This section treats 19 crystals of space group R3m. The table gives their band gap, elastic constant C33, longitudinal speed of sound and elastic constant C44, each computed with PBEsol in the unnamed code.

```
crystal        band gap (eV)  C33 (GPa)  longitudinal speed of sound (km/s)  C44 (GPa)
Rb2IBrO6                 3.2       29.2                                3.06       15.2
AlGaBi2                  0.0       79.2                                3.26       19.0
K2BrClO6                 4.3       16.3                                3.31       12.4
Ga2In5Sb7                0.0       85.5                                3.63       19.9
ZnTe                     1.3       97.8                                3.78       20.0
Mg2TeSe                  1.7       66.9                                4.03       11.1
Al3GaCd4As4S4            1.0      124.4                                4.79       24.2
CuAg3Ge4P4S4             0.0      144.8                                4.84       28.5
ZnCdO2                   0.0      212.9                                4.86       16.8
Al4CdAs4Te               0.7      128.6                                4.93       25.2
Zn5Cd2S7                 1.4      136.6                                4.94       23.0
SrZrO2                   0.3       99.4                                5.10       30.2
Ca2ClF3                  6.0       66.9                                5.34       18.8
Al4SbAs2P                0.4      136.4                                5.74       32.4
V2Ru3Ge2                 0.0      351.7                                6.14       73.5
Ga3In2N5                 0.2      336.7                                6.29       59.5
Ti7TaC4                  0.0      310.6                                6.44       62.9
HfAlCN                   0.0      476.0                                6.45       79.9
NbVBC                    0.0      448.1                                8.69      209.3
```

The longitudinal speed of sound spans a range from 3.06 km/s for Rb2IBrO6 to 8.69 km/s for NbVBC. As a rule, though not without exception, the crystals with the higher elastic constant C44 also show the higher longitudinal speed of sound.

One exception concerns Al3GaCd4As4S4 and Ca2ClF3: Al3GaCd4As4S4 has the higher elastic constant C44, 24.2 GPa compared with 18.8 GPa, but its longitudinal speed of sound, 4.79 km/s, is lower than the 5.34 km/s of Ca2ClF3. Likewise, AlGaBi2 reaches a higher elastic constant C44 than Mg2TeSe (19.0 GPa versus 11.1 GPa) and still has a lower longitudinal speed of sound, with 3.26 km/s against 4.03 km/s. For the 3 crystals that contain carbon, the longitudinal speed of sound averages 7.19 km/s. The remaining crystals average 4.63 km/s.